# Density and lattice parameter a for a set of crystals of space group I-4m2 that contain tellurium

The density and lattice parameter a of 6 crystals of space group I-4m2 that contain tellurium are collected here. Each value is the result of a calculation with LDA in SIESTA.

<table>
<tr><th>crystal</th><th>density (g/cm³)</th><th>a (Å)</th></tr>
<tr><td>Mg5TeSe4</td><td>3.5</td><td>4.25</td></tr>
<tr><td>Cd5TeSe2S2</td><td>5.6</td><td>4.26</td></tr>
<tr><td>RbMnTe2</td><td>5.2</td><td>4.34</td></tr>
<tr><td>Cd3Hg2Te5</td><td>6.8</td><td>4.57</td></tr>
<tr><td>GeBi2Te2Se2</td><td>7.2</td><td>5.93</td></tr>
<tr><td>GeSb2Te4</td><td>6.4</td><td>6.03</td></tr>
</table>

The lattice parameter a ranges from 4.25 Å for Mg5TeSe4 to 6.03 Å for GeSb2Te4. In most pairs of crystals, the one with the higher density also has the larger lattice parameter a. Compare Cd5TeSe2S2 with RbMnTe2. With 5.6 g/cm³ against 5.2 g/cm³, Cd5TeSe2S2 has the higher density. Its lattice parameter a, however, is smaller, at 4.26 Å against 4.34 Å.